Calculated band gaps for 8 crystals that contain barium (PBE, PySCF). These calculations use geometries relaxed earlier with LDA. The column of mean atomic mass was worked out from the formulae, not calculated.

```
crystal            structure  band gap (eV)  mean atomic mass (u)
BaTiO3                   R3m          2.124                    47
BaTiO3      cubic perovskite          1.778                    47
BaTiO3                  P4mm          1.801                    47
BaTiO3                  Amm2          2.009                    47
BaSrHfTiO6              Pmm2          2.554                    55
Ba2ZrSnO6              Fm-3m          4.260                    58
BaSrHf2O6             P4/mmm          3.749                    68
Ba6SnPbO2             P4/mmm          0.000                   118
```

The mean atomic mass does not follow the band gap in any obvious way across these crystals. Range of band gap: from 0.000 eV for Ba6SnPbO2 up to 4.260 eV for Ba2ZrSnO6.

PBE tends to give band gaps below the measured values.